### A look at maximum zone-centre phonon frequency without LO shift and elastic constant C12 in crystals that contain selenium

Collected below are 10 crystals that contain selenium and their maximum zone-centre phonon frequency without LO shift and elastic constant C12, each value the result of a PBEsol calculation in VASP. Some of these crystals exist only on paper, and calculations of this kind cannot show which of them can be made.

```
crystal     structure  max. phonon at Γ, no LO shift (cm⁻¹)  C12 (GPa)
Cd3SnSe4       P4/mmm                                   162       59.9
RbLaSe2          R-3m                                   164       20.5
TlCuSe2         P-4m2                                   191       34.4
PdSe2            Pa-3                                   197       83.3
MgCdTeSe         P3m1                                   286       36.0
LiTaSe3           R3c                                   312       28.0
Ga3CuP2Se2      P-4m2                                   364       33.9
Sc2SeSO        P6_3mc                                   420       84.0
Sb2SeO2        I4/mmm                                   423       94.5
CaLi4Se2I2     P4/mmm                                   435       19.4
```

CaLi4Se2I2 tops the list for maximum zone-centre phonon frequency without LO shift with 435 cm⁻¹, while Cd3SnSe4 comes last with 162 cm⁻¹. No clear pattern links maximum zone-centre phonon frequency without LO shift and elastic constant C12 among these crystals. With a maximum zone-centre phonon frequency without LO shift of 162 cm⁻¹ against 164 cm⁻¹, Cd3SnSe4 and RbLaSe2 are close in that respect. Their elastic constants C12 are not, at 59.9 GPa and 20.5 GPa.